# Table of transverse speed of sound, mean nearest-neighbour distance and formation energy for crystals that contain germanium

Calculations with SevenNet-l3i5 in SevenNet supply the transverse speed of sound, mean nearest-neighbour distance and formation energy of the 12 crystals that contain germanium shown below. It should be understood that the mean atomic mass follows from the formula and is not a calculated result.

| crystal | mean atomic mass (u) | transverse speed of sound (km/s) | mean nearest-neighbour distance (Å) | formation energy (eV/atom) |
|---|---|---|---|---|
| Cd4SiGeO8 (P3m1) | 48 | 2.0 | 1.90 | -1.539 |
| Si5Ge6Pb (Cm) | 65 | 2.6 | 2.45 | 0.093 |
| Hf2SiGeO8 (Cmm2) | 49 | 3.9 | 1.89 | -2.710 |
| Mn3Fe3Ge2 (R-3m) | 60 | 2.9 | 2.47 | -0.146 |
| TiSi2GeN4O2 (P1) | 26 | 4.2 | 1.71 | -1.418 |
| TaGeSnC (P3m1) | 96 | 1.6 | 2.24 | 0.603 |
| Y2SiGeO7 (Cm) | 36 | 3.5 | 1.80 | -2.906 |
| Sc2GeTe2Se2 (R-3m) | 82 | 1.2 | 2.68 | -0.616 |
| ZrGeO4 (P2_1/m) | 38 | 2.9 | 1.85 | -2.384 |
| Sr2SiGeO6 (Pmma) | 37 | 4.5 | 2.02 | -2.437 |
| Li2ZnGeSe2S2 (Fmm2) | 47 | 2.1 | 2.35 | -0.823 |
| Mg3Si2GeP6 (C2) | 32 | 3.0 | 2.34 | -0.343 |

At the upper end of the range in transverse speed of sound stands Sr2SiGeO6, with 4.5 km/s. At the lower end stands Sc2GeTe2Se2, with 1.2 km/s. In general, a higher transverse speed of sound is accompanied by a lower mean atomic mass, though the relation is not strict.

An exception is found in Hf2SiGeO8 and ZrGeO4. The transverse speed of sound of Hf2SiGeO8 is higher (3.9 km/s against 2.9 km/s), but its mean atomic mass, at 49 u, is higher than that of ZrGeO4, at 38 u. Mn3Fe3Ge2 and Li2ZnGeSe2S2 also run counter to the general trend: with 2.9 km/s against 2.1 km/s, Mn3Fe3Ge2 has the higher transverse speed of sound, while its mean atomic mass (60 u) is higher than that of Li2ZnGeSe2S2 (47 u). The mean transverse speed of sound is 3.5 km/s for the 6 crystals that contain oxygen, as against 2.2 km/s for the rest of the table. The present calculations say nothing about whether each of these crystals can be made, and a number of them remain hypothetical.